## Table: ionisation energy, band gap and surface energy of films with (110) faces

We ran r2SCAN calculations in VASP for 14 films with (110) faces. The table gives the resulting ionisation energy, band gap and surface energy for each of them.

```
crystal         crystal structure    film  ionisation energy (eV)  band gap (eV)  surface energy (J/m²)
CdGeP2(110)                 I-42d   4.0 Å                     5.8          1.421                   0.60
K2SiF6(110)                 Fm-3m   5.7 Å                     8.7          7.944                   0.22
Li2S(110)            antifluorite  22.1 Å                     5.7          3.950                   0.60
AgInTe2(110)                I-42d   4.5 Å                     5.7          1.986                   0.26
InCuTe2(110)                I-42d   6.7 Å                     5.0          0.641                   0.34
InAs(110)             zinc blende  10.8 Å                     5.1          0.957                   0.58
Pb7SeS6(110)                 C2/m   8.3 Å                     4.9          1.436                   0.37
Ba2FeBiO6(110)              Fm-3m   5.8 Å                     5.5          1.129                   0.66
CuInS2(110)                 I-42d   9.7 Å                     5.2          0.914                   0.52
InAgS2(110)                 I-42d   8.4 Å                     6.1          1.607                   0.44
TaNO(110)                  P2_1/c   3.5 Å                     5.9          2.031                   1.48
SiGeO4(110)                C222_1   5.0 Å                     8.8          5.014                   0.73
InAgSe2(110)                I-42d   8.8 Å                     5.9          1.432                   0.35
SrCl2(110)               fluorite   7.3 Å                     6.3          5.100                   0.35
```

The ionisation energy is highest for SiGeO4(110) (8.8 eV) and lowest for Pb7SeS6(110) (4.9 eV). Crystals with a larger band gap mostly have a higher ionisation energy as well. An exception: Li2S(110) has a band gap of 3.950 eV and InAgS2(110) one of 1.607 eV, so the band gap of Li2S(110) is larger. Even so, the ionisation energy of Li2S(110) (5.7 eV) is lower than that of InAgS2(110) (6.1 eV).